The table below lists the band gaps of 13 crystals of three elements, calculated with LDA in ABINIT. The calculations start from structures previously relaxed with r2SCAN. As a quantity determined by the formula, the mean atomic mass is not among the calculated results.

```
crystal                    mean atomic mass (u)  band gap (eV)
NaPF6 (Fm-3m)                             20.99           7.23
Mg3SeS2 (P3m1)                            36.00           2.50
TlPbI3 (cubic perovskite)                158.46           1.24
K2PtBr6 (Fm-3m)                           83.63           0.92
Li2TiN2 (P-3m1)                           17.95           0.84
Pb3Te2Se (P-3m1)                         159.30           0.57
TlAgTe (Pnma)                            146.62           0.47
InTl2Bi3 (P4/mmm)                        191.75           0.00
Co3PdSi4 (R3)                             49.44           0.00
SrNbO3 (cubic perovskite)                 45.70           0.00
NbPbO3 (cubic perovskite)                 69.62           0.00
IrRuO4 (Cmmm)                             59.55           0.00
Co3IrSi4 (R3)                             60.17           0.00
```

A trend linking the mean atomic mass to the band gap cannot be discerned among these values.